### Density of states near the Fermi level and defect formation energy, point defects in crystals that contain gallium

Below are density of states near the Fermi level and defect formation energy of 11 point defects in crystals that contain gallium. All values were calculated with PBEsol in Quantum ESPRESSO.

```json
[
  {"crystal": "Al2Ga2Sb3P", "crystal structure": "R3m", "defect": "P-on-Ga antisite (next to 3 P and 1 Sb), cell of 32 atoms", "DOS within 0.4 eV of the Fermi level (states/eV per atom)": 0.084, "defect formation energy (eV)": 1.80},
  {"crystal": "GaBSb2", "crystal structure": "R3m", "defect": "Ga-on-B antisite, cell of 28 atoms", "DOS within 0.4 eV of the Fermi level (states/eV per atom)": 0.100, "defect formation energy (eV)": -1.59},
  {"crystal": "Ga3Sb2P", "crystal structure": "P3m1", "defect": "Ga interstitial, cell of 25 atoms", "DOS within 0.4 eV of the Fermi level (states/eV per atom)": 0.136, "defect formation energy (eV)": 1.59},
  {"crystal": "AlGaAsN", "crystal structure": "R3m", "defect": "As-on-N antisite, cell of 28 atoms", "DOS within 0.4 eV of the Fermi level (states/eV per atom)": 0.140, "defect formation energy (eV)": -0.03},
  {"crystal": "Al3GaAs2N2", "crystal structure": "R3m", "defect": "Ga-on-As antisite (next to 4 Al), cell of 32 atoms", "DOS within 0.4 eV of the Fermi level (states/eV per atom)": 0.157, "defect formation energy (eV)": 1.09},
  {"crystal": "AlGa4PN4", "crystal structure": "R3m", "defect": "N vacancy (site 2 of 4), cell of 29 atoms", "DOS within 0.4 eV of the Fermi level (states/eV per atom)": 0.158, "defect formation energy (eV)": 3.50},
  {"crystal": "AlGa2AsN2", "crystal structure": "P3m1", "defect": "As vacancy, cell of 23 atoms", "DOS within 0.4 eV of the Fermi level (states/eV per atom)": 0.206, "defect formation energy (eV)": -0.91},
  {"crystal": "Nb4GaS8", "crystal structure": "F-43m", "defect": "O interstitial, cell of 27 atoms", "DOS within 0.4 eV of the Fermi level (states/eV per atom)": 0.356, "defect formation energy (eV)": -0.33},
  {"crystal": "NbVGa6", "crystal structure": "C2/m", "defect": "Ga vacancy (next to 8 Ga, 3 Nb and 1 V), cell of 23 atoms", "DOS within 0.4 eV of the Fermi level (states/eV per atom)": 0.400, "defect formation energy (eV)": 1.46},
  {"crystal": "Nb4GaSe8", "crystal structure": "F-43m", "defect": "Ga interstitial, cell of 27 atoms", "DOS within 0.4 eV of the Fermi level (states/eV per atom)": 0.401, "defect formation energy (eV)": 1.44},
  {"crystal": "TiAlGa", "crystal structure": "I4_1md", "defect": "Ti-on-Al antisite (next to 2 Al, 6 Ga and 4 Ti), cell of 24 atoms", "DOS within 0.4 eV of the Fermi level (states/eV per atom)": 0.517, "defect formation energy (eV)": 0.29}
]
```

Of all entries, the Ti-on-Al antisite in TiAlGa has the highest density of states near the Fermi level, 0.517 states/eV per atom, and the P-on-Ga antisite in Al2Ga2Sb3P the lowest density of states near the Fermi level, 0.084 states/eV per atom. Density of states near the Fermi level and defect formation energy are not clearly related here.

Similar density of states near the Fermi level, different defect formation energy: the Ga-on-As antisite in Al3GaAs2N2 at 0.157 states/eV per atom and 1.09 eV, the N vacancy in AlGa4PN4 at 0.158 states/eV per atom and 3.50 eV. Mean density of states near the Fermi level: 0.386 states/eV per atom for the 3 crystals that contain niobium, 0.187 states/eV per atom for the others. Each defect is neutral, and its energy is for atoms exchanged with the pure elements.